### Phosphorus-doped crystals: change in volume per atom and distance to the site's neighbours

Listed below are 13 phosphorus-doped crystals with their change in volume per atom and distance to the site's neighbours, as computed with PBE in the unnamed plane-wave code.

```
crystal   crystal structure                     defect  change in volume (%)  mean distance to neighbours (Å)
InAs            zinc blende  P-doped, cell of 32 atoms                 -0.70                            2.606
Si2SnC3                  Cm  P-doped, cell of 24 atoms                 -0.68                            1.881
Si4GeSn                P3m1  P-doped, cell of 24 atoms                 -0.32                            2.415
CsFeS2                 Immm  P-doped, cell of 32 atoms                 -0.29                            2.135
Si2GeSn                 R3m  P-doped, cell of 28 atoms                  0.12                            2.550
Ge                  diamond  P-doped, cell of 54 atoms                  0.21                            2.472
Al2CS                   R3m  P-doped, cell of 64 atoms                  1.30                            2.338
Zn3CdO4                P3m1  P-doped, cell of 48 atoms                  2.40                            2.305
V2Cd2O7                C2/m  P-doped, cell of 33 atoms                  2.71                            2.253
ReB2               P6_3/mmc  P-doped, cell of 24 atoms                  2.98                            1.989
In2CO                   R3m  P-doped, cell of 28 atoms                  3.03                            2.520
Cd2AgCCl               P4mm  P-doped, cell of 40 atoms                  3.66                            2.519
TiO2               P4_2/mnm  P-doped, cell of 24 atoms                 11.04                            2.426
```

For these crystals, the change in volume per atom and the distance to the site's neighbours appear unrelated. Although their change in volume per atom is almost equal, 2.98 % for P-doped ReB2 and 3.03 % for P-doped In2CO, the two differ clearly in distance to the site's neighbours: 1.989 Å against 2.520 Å.